Longitudinal speed of sound, density, Young's modulus and elastic constant C13 of crystals that contain cadmium

Listed are 8 crystals that contain cadmium with their longitudinal speed of sound, density, Young's modulus and elastic constant C13, as calculated with SevenNet-0+D3(BJ) in SevenNet 0.13.0.

```
crystal,structure,longitudinal speed of sound (km/s),density (g/cm³),Young's modulus (GPa),C13 (GPa)
CdHgTeS,P3m1,2.8,6.49,15,35.7
CdTe,wurtzite,3.0,5.73,23,31.3
CdSe,wurtzite,3.5,5.52,32,38.8
CdS,wurtzite,4.0,4.74,37,45.4
Mg2Zn3Cd2S7,R3m,5.0,3.77,58,44.1
CdTiO3,R3c,5.8,6.02,137,79.9
MgCdSn2O6,R3,5.8,6.34,144,91.6
HfCdO3,R3c,5.5,8.75,184,120.0
```

CdTe has the lowest elastic constant C13 (31.3 GPa), and HfCdO3 the highest (120.0 GPa). The elastic constant C13 broadly follows the Young's modulus: crystals whose Young's modulus is higher mostly have a higher elastic constant C13. CdTe departs from this: its Young's modulus is higher than that of CdHgTeS (23 GPa against 15 GPa), yet its elastic constant C13 is lower (31.3 GPa against 35.7 GPa). The elastic constant C13 averages 97.2 GPa among the 3 crystals that contain oxygen and 39.1 GPa among the rest.